The table we put together listed the Poisson's ratio and elastic constant C44 of 6 elemental crystals, all calculated with rVV10 in the unnamed plane-wave code.

```
crystal,Poisson's ratio,C44 (GPa)
C (R-3m),0.21,4.0
Ac (fcc),0.27,19.9
La (fcc),0.27,21.2
Y (fcc),0.26,33.3
Sc (fcc),0.31,33.7
C (diamond),0.07,546.1
```

Between elastic constant C44 and Poisson's ratio we found no clear relation in this table.